**Comparison of ionisation energy and electron affinity across films with (11-20) faces**

For 7 films with (11-20) faces, the ionisation energy and electron affinity were calculated with WC, using SIESTA, and the results are collected in the following table. All structures used here had been relaxed beforehand, with PBEsol.

| crystal | crystal structure | film | ionisation energy (eV) | electron affinity (eV) |
|---|---|---|---|---|
| AlInO3(11-20) | R3m | 4.9 Å | 6.1 | 4.95 |
| CdHgTeS(11-20) | P3m1 | 8.7 Å | 5.3 | 3.86 |
| CdSnP2(11-20) | P3m1 | 8.3 Å | 5.1 | 4.39 |
| SiGe2Sn(11-20) | P3m1 | 8.2 Å, H-capped | 4.6 | 3.22 |
| Ga3InC3(11-20) | P-6m2 | 3.4 Å | 4.5 | 4.00 |
| VGaC2(11-20) | P6_3mc | 6.6 Å | 4.4 | 3.87 |
| NbVN2(11-20) | P3m1 | 6.1 Å | 4.1 | 4.01 |

No clear relation between the electron affinity and the ionisation energy can be seen in this table. The highest ionisation energy in the table is found for AlInO3(11-20), at 6.1 eV, and the lowest ionisation energy for NbVN2(11-20), at 4.1 eV.